### Crystals of space group R3m that contain selenium and their longitudinal speed of sound and elastic constant C12

Below are longitudinal speed of sound and elastic constant C12 of 17 crystals of space group R3m that contain selenium, calculated with SevenNet-l3i5 using SevenNet.

| crystal | longitudinal speed of sound (km/s) | C12 (GPa) |
|---|---|---|
| GaCdSbSe | 3.34 | 27 |
| Mg3Zn2Se2S3 | 4.96 | 44 |
| ZrSnSe3 | 3.55 | 41 |
| Cd5Te2SeS2 | 3.38 | 33 |
| InCdSbSe | 3.31 | 33 |
| AlCdSbSe | 3.68 | 33 |
| GeSnTeSe | 3.03 | 24 |
| CdSnSeS | 3.61 | 46 |
| ZnHgSeS | 3.36 | 35 |
| MgPbTeSe | 3.27 | 32 |
| MgCd3Se2S2 | 3.94 | 37 |
| ZnHgTeSe | 3.07 | 32 |
| AlTlSeS | 3.45 | 36 |
| CdPbSeS | 3.19 | 41 |
| Mg2Zn3TeSe4 | 4.01 | 34 |
| Tl3BiSe3 | 1.41 | 8 |
| InTlSeS | 3.12 | 33 |

On the whole, longitudinal speed of sound follows elastic constant C12: where the elastic constant C12 is higher, the longitudinal speed of sound tends to be higher. The trend does not hold for CdPbSeS and AlCdSbSe. Although the elastic constant C12 of CdPbSeS is higher (41 GPa versus 33 GPa), its longitudinal speed of sound is lower (3.19 km/s versus 3.68 km/s). Likewise, ZrSnSe3 has a higher elastic constant C12 than Mg2Zn3TeSe4, 41 GPa compared with 34 GPa, while its longitudinal speed of sound is lower, with 3.55 km/s for ZrSnSe3 and 4.01 km/s for Mg2Zn3TeSe4. The mean longitudinal speed of sound is 2.66 km/s among the 3 crystals that contain thallium and 3.55 km/s among the others.